## Summary of mean nearest-neighbour distance, electron affinity, minimum direct gap and ionisation energy across films that contain scandium

Below are 19 films that contain scandium with their mean nearest-neighbour distance, electron affinity, minimum direct gap and ionisation energy. All values were calculated with r2SCAN in the unnamed plane-wave code.

| crystal | crystal structure | film | mean nearest-neighbour distance (Å) | electron affinity (eV) | minimum direct gap (eV) | ionisation energy (eV) |
|---|---|---|---|---|---|---|
| Sc2Ge2Te4Se(010) | Cm | 5.8 Å | 2.695 | 3.65 | 1.762 | 5.256 |
| ScInS2(11-20) | P6_3/mmc | 5.5 Å | 2.580 | 3.23 | 1.273 | 4.476 |
| YSc2In2N5(010) | Imm2 | 4.6 Å | 2.243 | 2.65 | 1.362 | 4.017 |
| YSc2InN4(100) | I-4m2 | 11.6 Å | 2.230 | 2.48 | 1.328 | 3.813 |
| Y2Sc3In5N10(010) | – | 8 Å, Y at the surface | 2.215 | 3.48 | 0.159 | 3.642 |
| YSc2N3(001) | Cmcm | 11.7 Å | 2.214 | 2.87 | 0.535 | 3.408 |
| ScN(001) | rock salt | 11.2 Å | 2.198 | 3.29 | 0.388 | 3.673 |
| Sc2InN3(10-10) | P-3m1 | 11.2 Å | 2.126 | 3.27 | 0.532 | 3.732 |
| Sc4AlInN6(010) | C2/m | 14.0 Å | 2.114 | 2.56 | 0.932 | 3.490 |
| Sc3GaN4(100) | I4/mmm | 4.5 Å | 2.102 | 2.17 | 1.673 | 3.846 |
| Sc4AlN5(010) | Immm | 4.4 Å | 2.101 | 2.44 | 1.202 | 3.647 |
| Sc3GaIn2N6(100) | C2/m | 9.7 Å | 2.088 | 4.12 | 0.191 | 4.311 |
| ScInCdO4(11-20) | R3m | 8.5 Å | 2.082 | 3.64 | 2.037 | 5.639 |
| Sc3AlN4(11-20) | R-3m | 7.7 Å | 2.071 | 2.87 | 0.573 | 3.441 |
| Sc3Al2N5(100) | C2/m | 6.9 Å | 1.984 | 2.77 | 1.967 | 4.633 |
| ScGaN2(10-10) | R-3m | 4.5 Å | 1.926 | 2.79 | 0.264 | 3.015 |
| ScAl6In2N9(11-20) | – | 10 Å, Sc at the surface | 1.897 | 2.66 | 1.991 | 4.603 |
| CuScO2(11-20) | R-3m | 6.4 Å | 1.863 | 1.78 | 2.613 | 4.313 |
| ScVO4(101) | I4_1/a | 8.8 Å | 1.773 | 3.72 | 3.111 | 6.747 |

If you compare two crystals, the one with the larger minimum direct gap usually has the higher ionisation energy as well. The trend breaks down for Sc4AlInN6(010) and Sc3GaIn2N6(100). Although Sc4AlInN6(010) has the larger minimum direct gap of the two (0.932 eV and 0.191 eV), its ionisation energy is lower than that of Sc3GaIn2N6(100) (3.490 eV and 4.311 eV). Averaged over the 3 crystals that contain oxygen, the minimum direct gap is 2.587 eV. For the others it is 1.008 eV.